Table of formation energy, density, density of states near the Fermi level and mean nearest-neighbour distance for crystals of space group Cmcm

The table lists the formation energy, density, density of states near the Fermi level and mean nearest-neighbour distance of 8 crystals of space group Cmcm. All values were calculated with r2SCAN+SOC in the unnamed plane-wave code.

| crystal | formation energy (eV/atom) | density (g/cm³) | DOS within 0.2 eV of the Fermi level (states/eV per atom) | mean nearest-neighbour distance (Å) |
|---|---|---|---|---|
| Ti2V | 0.112 | 5.13 | 1.2 | 2.63 |
| ZrV2C | -0.391 | 6.64 | 0.7 | 2.28 |
| TiV2C | -0.471 | 5.86 | 0.7 | 2.22 |
| NbV2C | -0.453 | 7.25 | 0.5 | 2.25 |
| Ti2Nb | 0.086 | 5.94 | 1.2 | 2.76 |
| Ti2Ta | 0.086 | 8.72 | 1.2 | 2.77 |
| Al2Ru | -0.686 | 6.24 | 0.3 | 2.57 |
| Ti2W | 0.135 | 9.40 | 1.2 | 2.61 |

In most cases, a larger mean nearest-neighbour distance goes with a higher density of states near the Fermi level. The tendency fails for Al2Ru and TiV2C. Of the two, Al2Ru has the larger mean nearest-neighbour distance, with 2.57 Å against 2.22 Å. But the density of states near the Fermi level of Al2Ru is lower: 0.3 states/eV per atom against 0.7 states/eV per atom. Of all crystals in the table, Ti2Ta has the largest mean nearest-neighbour distance, at 2.77 Å. The smallest mean nearest-neighbour distance belongs to TiV2C, at 2.22 Å.